### Calculated gap between filled and empty levels and substitution energy of selenium-doped crystals

Calculations with LDA in CP2K provide the gap between filled and empty levels and substitution energy of 10 selenium-doped crystals, which are set out in the table below.

```
crystal    crystal structure                             defect  gap between filled and empty levels (eV)  substitution energy (eV)
GeO2                P4_2/mnm         Se-doped, cell of 48 atoms                                     1.945                     4.813
CdSiP2                 I-42d         Se-doped, cell of 32 atoms                                     0.505                     2.794
ZnHgS2                    Cm         Se-doped, cell of 36 atoms                                     0.382                     0.300
Bi2Te3                  R-3m         Se-doped, cell of 35 atoms                                     0.111                    -0.183
Bi2Sb4Te9                P-1         Se-doped, cell of 30 atoms                                     0.057                    -0.099
InN                 wurtzite         Se-doped, cell of 48 atoms                                     0.000                     3.801
As                         –  Se-doped, sheet, cell of 32 atoms                                     0.000                     0.823
Sc5AlN6                 P2/m         Se-doped, cell of 24 atoms                                     0.000                     3.828
Al5InSb6                  Pm         Se-doped, cell of 24 atoms                                     0.000                     0.049
Na4HgP2                 R-3m         Se-doped, cell of 28 atoms                                     0.000                    -0.760
```

The substitution energy offers little guidance as to the gap between filled and empty levels here, since the two show no clear connection across the table.